Point defects in crystals that contain silicon: calculated distance to the site's neighbours and change in volume per atom

For 9 point defects in crystals that contain silicon I computed distance to the site's neighbours and change in volume per atom at the PET-OMAD-S level in UPET. The table gives the values.

```
crystal,crystal structure,defect,mean distance to neighbours (Å),change in volume (%)
Si5Sn3,P3m1,16.7% Al,2.506,-2.469
CsSi,I4_1/acd,"K-doped, cell of 32 atoms",3.748,-0.913
Si5Sn,C2/m,25% In,2.536,-0.013
MoSiGe,Pmn2_1,25% Al,2.721,0.079
CoNiSi4,R-3m,"Zn-doped, cell of 24 atoms",2.384,0.519
MoSi2,I4/mmm,20% Ta,2.631,1.663
LaIrSi3,I4mm,16.7% Al,2.623,1.977
MoSiC2,R3m,"In-doped, cell of 28 atoms",2.179,3.582
NiSi2,fluorite,25% Bi,2.640,23.442
```

Comparing the distance to the site's neighbours with the change in volume per atom, I find no consistent pattern.